Below you'll find 8 crystals of space group F-43m that contain aluminium with their shear modulus, band gap and Poisson's ratio. These are calculated values. The method was r2SCAN, run in VASP.

| crystal | shear modulus (GPa) | band gap (eV) | Poisson's ratio |
|---|---|---|---|
| TiAlFeCo | 148.49 | 0.4 | 0.2103 |
| BaSrNbAlO6 | 112.69 | 3.5 | 0.2418 |
| MgAl4CdO8 | 87.27 | 4.3 | 0.3111 |
| TiAlCuPt | 47.83 | 0.0 | 0.3780 |
| MgAl4PbO8 | 46.75 | 2.7 | 0.3828 |
| LaScAl4 | 44.96 | 0.0 | 0.2590 |
| TaAlCuPt | 37.57 | 0.0 | 0.4133 |
| NbAlCuPt | 33.73 | 0.0 | 0.4174 |

Crystals with a higher shear modulus mostly have a larger band gap as well. It is a tendency, not a strict rule. TiAlFeCo and MgAl4CdO8 go against this. TiAlFeCo has the higher shear modulus, 148.49 GPa against 87.27 GPa. Yet its band gap is smaller, 0.4 eV against 4.3 eV. Split the table by whether the crystals contain oxygen. The 3 that do average 3.5 eV in band gap, the others 0.1 eV.